I used GPAW 26.7.0 with PBE to calculate the band gap and net spin moment per atom for 12 crystals that contain manganese. The table gives the values I obtained. For the geometry of each crystal I used structures relaxed earlier with rev-vdW-DF2. The column with the mean atomic mass only depends on the formula, so it is not a calculated result.

<table>
<tr><th>crystal</th><th>mean atomic mass (u)</th><th>band gap (eV)</th><th>net moment per atom (μB)</th></tr>
<tr><td>MnNiP2S6 (C2)</td><td>36.79</td><td>0.31</td><td>0.30</td></tr>
<tr><td>MnCl2 (R-3m)</td><td>41.95</td><td>2.03</td><td>0.00</td></tr>
<tr><td>MnSnCl6 (R3)</td><td>48.29</td><td>1.06</td><td>0.62</td></tr>
<tr><td>Mn2As3P2Cl3 (P31m)</td><td>50.29</td><td>0.00</td><td>0.87</td></tr>
<tr><td>Mn2P2Se3S3 (R3)</td><td>50.49</td><td>0.85</td><td>0.00</td></tr>
<tr><td>Mn2As3P2BrCl2 (Cm)</td><td>54.74</td><td>0.00</td><td>0.86</td></tr>
<tr><td>Mn2As3P2Br2Cl (Cm)</td><td>59.18</td><td>0.00</td><td>0.86</td></tr>
<tr><td>MnPtS4 (P2/m)</td><td>63.04</td><td>0.00</td><td>0.48</td></tr>
<tr><td>Mn2As3P2Br3 (P31m)</td><td>63.63</td><td>0.00</td><td>0.86</td></tr>
<tr><td>MnGeP2Se6 (C2)</td><td>66.33</td><td>0.46</td><td>0.50</td></tr>
<tr><td>MnBr2 (C2/m)</td><td>71.58</td><td>1.66</td><td>0.00</td></tr>
<tr><td>MnI2 (C2/m)</td><td>102.91</td><td>1.25</td><td>0.00</td></tr>
</table>

I split the table into the 7 crystals that contain phosphorus and the rest. The first group has a mean band gap of 0.23 eV, the second one of 1.20 eV. When I compared the band gap with the net spin moment per atom, a larger band gap was most of the time linked to a smaller net spin moment per atom. For MnSnCl6 and MnNiP2S6, the relation is reversed. The band gap of MnSnCl6 is larger (1.06 eV against 0.31 eV), but its net spin moment per atom is larger (0.62 μB against 0.30 μB).